We calculated the minimum direct gaps of 12 crystals of space group Pmm2. The method was PBEsol, and the program was VASP. The results are in the table. The crystal structures had been relaxed with PBE before these calculations. Unlike the other columns, the mean atomic mass was not computed. It was derived from the formula.

```
crystal	mean atomic mass (u)	minimum direct gap (eV)
SrTi2PbO6	49	2.834
ZrHf2GeO8	54	0.951
LiHf2AlO6	49	2.616
MgZn2Se3	65	1.391
Zr3SiO8	36	2.711
Ba2SrTi3O9	43	2.344
SrHf2PbO6	75	3.282
BaTiTe2H2	74	0.262
MgZn2Te3	90	1.245
SrCaHf2O6	58	3.990
MgZn2O3	34	1.202
SrZr2PbO6	57	3.278
```

The largest minimum direct gap belonged to SrCaHf2O6. It came to 3.990 eV. The smallest belonged to BaTiTe2H2, at 0.262 eV. Knowing the mean atomic mass did not help to predict the minimum direct gap here. The two were not clearly related.